Calculated with HSEsol in VASP 6.6.1, the electron affinity, band gap and ionisation energy of 8 single layers are summarized in the following table. The crystal structures used here had previously been relaxed with PBEsol.

```
crystal  electron affinity (eV)  band gap (eV)  ionisation energy (eV)
ZrMo2O8                   5.307            4.7                   10.02
CaZnBr4                   3.517            4.7                    8.20
WO2                       5.006            2.1                    7.06
Cu2MoS4                   4.362            2.2                    6.52
GeC                       2.511            2.8                    5.36
W2MoTe6                   3.487            1.7                    5.15
BSb                       4.199            0.6                    4.79
GeTe                      3.377            0.9                    4.24
```

A larger band gap is, for most entries, accompanied by a higher ionisation energy. For GeC and WO2, the trend does not hold: the band gap is 2.8 eV for GeC and 2.1 eV for WO2, whereas the ionisation energy is 5.36 eV and 7.06 eV, respectively, so the ionisation energy of GeC is lower.